The table lists the shear modulus, formation energy, minimum optical phonon frequency and bulk modulus of 10 crystals of space group Amm2 that contain silicon, calculated with PET-MAD-S 1.6 in UPET.

| crystal | shear modulus (GPa) | formation energy (eV/atom) | min. optical phonon at Γ (cm⁻¹) | bulk modulus (GPa) |
|---|---|---|---|---|
| PdPtSi | 40 | -0.7031 | 44 | 186.14 |
| Pd2Pt4Si3 | 34 | -0.6558 | 39 | 156.04 |
| ZrNbSi4 | 86 | -0.5524 | 132 | 140.46 |
| TiNbSi4 | 94 | -0.5078 | 155 | 139.75 |
| HfNbSi4 | 88 | -0.5011 | 115 | 141.78 |
| Ti3VSi8 | 103 | -0.4886 | 176 | 134.75 |
| Ta2Si3Ge | 132 | -0.2868 | 127 | 152.88 |
| V2Si3Ge | 135 | -0.2780 | 183 | 167.20 |
| TiWSi4 | 95 | -0.2430 | 140 | 159.33 |
| W2SiGe3 | 145 | 0.0396 | 137 | 182.45 |

As a rule, the shear modulus rises as the formation energy rises, although individual crystals deviate. TiWSi4 is an exception to this: its formation energy is higher than that of Ta2Si3Ge (-0.2430 eV/atom against -0.2868 eV/atom), yet its shear modulus is lower (95 GPa against 132 GPa).

The group series TiNbSi4 -0.5078 eV/atom, ZrNbSi4 -0.5524 eV/atom, HfNbSi4 -0.5011 eV/atom shows no monotonic trend in the formation energy. W2SiGe3 shows the highest formation energy in the table (0.0396 eV/atom). The lowest formation energy belongs to PdPtSi (-0.7031 eV/atom). Averaged over the 3 crystals that contain germanium, the formation energy is -0.1751 eV/atom. For the rest of the table the mean is -0.5217 eV/atom.